Computed minimum direct gap, formation energy and lattice parameter a for a set of crystals of space group Pmm2 that contain selenium

This table collects the calculated minimum direct gap, formation energy and lattice parameter a of 12 crystals of space group Pmm2 that contain selenium. VASP serves for all calculations, which use PBE+D3(BJ).

| crystal | minimum direct gap (eV) | formation energy (eV/atom) | a (Å) |
|---|---|---|---|
| La2HSe2I | 0.56 | -1.660 | 4.0174 |
| Y2HSe2I | 0.38 | -1.589 | 3.7748 |
| Zr3HfSe8 | 0.72 | -1.200 | 3.7316 |
| Zr3TiSe8 | 0.47 | -1.134 | 3.6833 |
| ScAuSeS | 0.80 | -1.025 | 4.1027 |
| Mo2SeS3 | 1.18 | -0.921 | 3.1796 |
| W2SeS3 | 1.24 | -0.845 | 3.1848 |
| WMo3Se8 | 1.04 | -0.648 | 3.2792 |
| W3MoSe8 | 1.05 | -0.586 | 3.2804 |
| W2TeSe3 | 0.90 | -0.418 | 3.3354 |
| W3MoTe4Se4 | 0.85 | -0.336 | 3.3938 |
| ZnCdTeSe | 0.44 | -0.304 | 4.3945 |

The lattice parameter a and the minimum direct gap run in opposite directions: where the lattice parameter a is larger, the minimum direct gap is usually smaller. Compared with Zr3TiSe8, ScAuSeS has a larger lattice parameter a (4.1027 Å against 3.6833 Å), yet a larger minimum direct gap (0.80 eV against 0.47 eV), contrary to the trend. We split the table into the 5 crystals that contain tungsten and the others. Their mean lattice parameter a is 3.2947 Å and 3.8406 Å, respectively. Of all entries, ZnCdTeSe shows the largest lattice parameter a, at 4.3945 Å, while Mo2SeS3 shows the smallest lattice parameter a, at 3.1796 Å.